Table of bulk modulus, mean nearest-neighbour distance, Debye temperature and elastic constant C13 for crystals that contain zirconium

This entry holds the bulk modulus, mean nearest-neighbour distance, Debye temperature and elastic constant C13 of 7 crystals that contain zirconium, as calculated with PBEsol in VASP 6.6.1.

| crystal | structure | bulk modulus (GPa) | mean nearest-neighbour distance (Å) | elastic Debye temperature (K) | C13 (GPa) |
|---|---|---|---|---|---|
| ZrPtGe2 | P4/nmm | 143.8 | 2.69 | 352.5 | 94.9 |
| ZrNiGe2 | P4/nmm | 134.6 | 2.55 | 418.7 | 100.9 |
| Zr2TiN3 | I4/mmm | 267.1 | 2.17 | 731.1 | 111.3 |
| ZrAlC2 | P4/mmm | 198.2 | 2.21 | 672.1 | 115.2 |
| ZrTa2C3 | I4/mmm | 306.4 | 2.23 | 620.2 | 115.4 |
| Zr2Si3GeN8 | R3m | 211.5 | 1.92 | 643.2 | 133.4 |
| ZrHfSn2O8 | P-4m2 | 173.8 | 2.05 | 362.8 | 133.6 |

ZrPtGe2 has the largest mean nearest-neighbour distance here, at 2.69 Å, and Zr2Si3GeN8 the smallest, at 1.92 Å. Broadly, a higher elastic constant C13 comes with a smaller mean nearest-neighbour distance in this table, although the pattern is not strict. For ZrTa2C3 and Zr2TiN3 the order is different: ZrTa2C3 has the higher elastic constant C13 (115.4 GPa versus 111.3 GPa), while its mean nearest-neighbour distance (2.23 Å) is larger than that of Zr2TiN3 (2.17 Å).